**Calculated density and lattice parameter a of crystals of space group Pm-3n**

Below are 6 crystals of space group Pm-3n. Their density and lattice parameter a were calculated using TM as implemented in VASP.

| crystal | density (g/cm³) | a (Å) |
|---|---|---|
| NiMo3 | 10.1 | 4.8533 |
| AlMo3 | 8.7 | 4.9419 |
| PtMo3 | 13.0 | 4.9769 |
| PtW3 | 19.8 | 5.0018 |
| Mo3Sn | 10.3 | 5.0860 |
| Nb3Ge | 8.7 | 5.1236 |

Across these crystals, the lattice parameter a shows no clear trend with the density.